**Distance to the site's neighbours, change in volume per atom and density of states near the Fermi level for a set of point defects in crystals that contain nitrogen**

The following values of the distance to the site's neighbours, change in volume per atom and density of states near the Fermi level refer to 11 point defects in crystals that contain nitrogen and were obtained from PBE calculations performed with VASP 6.6.1.

\begin{tabular}{lrrrrr}
\hline
crystal & crystal structure & defect & mean distance to neighbours (Å) & change in volume (\%) & DOS within 0.4 eV of the Fermi level (states/eV per atom) \\
\hline
CaGaN & P4/nmm & 25\% Zn & 1.897 & -0.21 & 0.17 \\
HfTi2MoN4 & P3m1 & V-doped, cell of 32 atoms & 2.185 & -1.77 & 0.51 \\
TaNbVN3 & P3m1 & 8.33\% O & 2.196 & 0.27 & 0.16 \\
TiNbN2 & Pmm2 & 12.5\% C & 2.207 & 0.93 & 0.63 \\
Zr2HfTiN4 & R3m & 12.5\% Ta & 2.222 & -0.83 & 0.35 \\
HfN & NiAs type & 12.5\% Zr, −3\% biaxial strain in the (0001) plane & 2.258 & 0.16 & 0.28 \\
Ta2AlMoN2 & P4mm & O-doped, cell of 24 atoms & 2.303 & 0.21 & 0.54 \\
Hf4C3N & P4/mmm & B-doped, +1.6\% biaxial strain in the (001) plane, cell of 32 atoms & 2.349 & 0.59 & 0.17 \\
Zr2Hf3N5 & R-3m & Sn-doped, cell of 30 atoms & 2.406 & 1.95 & 0.30 \\
Ti2NbCN2 & P3m1 & Se-doped, cell of 24 atoms & 2.462 & 5.87 & 0.44 \\
Hf6CN5 & P-3m1 & S-doped, cell of 36 atoms & 2.499 & 2.64 & 0.28 \\
\hline
\end{tabular}

Among the crystals listed, TiNbN2 with 12.5% C has the highest density of states near the Fermi level, at 0.63 states/eV per atom, and TaNbVN3 with 8.33% O the lowest, at 0.16 states/eV per atom. For this set of crystals, knowing the distance to the site's neighbours gives little indication of the density of states near the Fermi level. The distance to the site's neighbours hardly distinguishes TaNbVN3 with 8.33% O (2.196 Å) from TiNbN2 with 12.5% C (2.207 Å), whereas the density of states near the Fermi level does, being 0.16 states/eV per atom for the former and 0.63 states/eV per atom for the latter. Separating the 4 crystals that contain titanium from the others gives mean density of states near the Fermi level values of 0.48 states/eV per atom and 0.27 states/eV per atom respectively.